The table below lists the work function, density of states near the Fermi level and net spin moment per atom of 8 films with (101) faces, all calculated with LDA in CP2K. All structures used here had first been relaxed with PBEsol.

```
crystal        crystal structure                    film  work function (eV)  DOS within 0.2 eV of the Fermi level (states/eV per atom)  net moment per atom (μB)
LaMn2Si2(101)             I4/mmm                   3.7 Å                 4.8                                                        1.0                     1.207
CaCo2As2(101)             I4/mmm                   3.7 Å                 4.6                                                        0.8                     0.045
Fe2B(101)                 I4/mcm                   6.4 Å                 4.3                                                        0.8                     1.407
VSb2(101)                 I4/mcm                   6.3 Å                 4.7                                                        0.8                     0.261
MnAl(101)                 P4/mmm                   8.5 Å                 4.7                                                        0.8                     1.303
LaCo2P2(101)              I4/mmm                   7.1 Å                 4.5                                                        0.6                     0.000
Cu3SeO2(101)                   –  8 Å, Se at the surface                 5.0                                                        0.6                     0.000
Cu3SO2(101)                    –   8 Å, S at the surface                 5.5                                                        0.5                     0.000
```

As a rule of thumb for this table, the net spin moment per atom is larger in crystals whose density of states near the Fermi level is higher. LaMn2Si2(101) and Fe2B(101) go against this. Although LaMn2Si2(101) has the higher density of states near the Fermi level of the two, 1.0 states/eV per atom against 0.8 states/eV per atom, its net spin moment per atom is smaller, 1.207 μB against 1.407 μB.